We used UPET with PET-OMat-S to calculate the mean nearest-neighbour distance and surface energy of 11 films with (010) faces that contain ruthenium, and the table summarizes what came out.

| crystal | crystal structure | film | mean nearest-neighbour distance (Å) | surface energy (J/m²) |
|---|---|---|---|---|
| Y3Ru(010) | Pnma | 9.1 Å | 2.815 | 0.8 |
| NbAl2Ru3(010) | Cmmm | 12.7 Å | 2.626 | 2.1 |
| RuTe2(010) | Pnnm | 12.8 Å | 2.607 | 0.8 |
| Zr3RuW2Si3(010) | Amm2 | 18.3 Å | 2.599 | 2.5 |
| ZrRuSi2(010) | Pmc2_1 | 21.2 Å | 2.506 | 2.1 |
| Al3CoCuRu(010) | Amm2 | 6.2 Å | 2.501 | 1.7 |
| CoIr2Ru(010) | Cm | 4.0 Å | 2.453 | 2.8 |
| NiRuGe2(010) | Pmn2_1 | 11.2 Å | 2.431 | 2.0 |
| CoNiRu(010) | Imm2 | 3.5 Å | 2.422 | 2.5 |
| La2CoRuO6(010) | P2_1/c | 8.6 Å | 2.062 | 1.1 |
| TiRuO4(010) | Cmmm | 13.3 Å | 1.925 | 0.5 |

The surface energy does not follow the mean nearest-neighbour distance in any evident way here. NbAl2Ru3(010) and RuTe2(010) have nearly the same mean nearest-neighbour distance (2.626 Å and 2.607 Å), yet their surface energy differs clearly, 2.1 J/m² against 0.8 J/m².